This brief covers 9 crystals with the rock-salt structure that contain tellurium. Their Poisson's ratio, Young's modulus, mean nearest-neighbour distance and Debye temperature, as listed in the table, were calculated with PET-MAD-S 1.6 in UPET.

```
crystal,Poisson's ratio,Young's modulus (GPa),mean nearest-neighbour distance (Å),elastic Debye temperature (K)
InTe,0.34,39.6,3.12,160.2
HgTe,0.34,50.5,3.05,153.7
SnTe,0.27,51.2,3.19,185.7
PbTe,0.28,51.4,3.28,161.5
CaTe,0.23,65.2,3.19,257.1
CdTe,0.28,66.8,3.04,209.6
MgTe,0.22,77.0,2.98,284.6
ZnTe,0.26,80.0,2.87,249.3
GeTe,0.20,89.6,2.99,268.4
```

- A higher Young's modulus is, for the most part, accompanied by a smaller mean nearest-neighbour distance.
- The tendency does not hold for PbTe and InTe. Although PbTe has a higher Young's modulus (51.4 GPa, against 39.6 GPa for InTe), its mean nearest-neighbour distance of 3.28 Å is larger than the 3.12 Å of InTe.
- The largest mean nearest-neighbour distance in the table belongs to PbTe (3.28 Å). The smallest belongs to ZnTe (2.87 Å).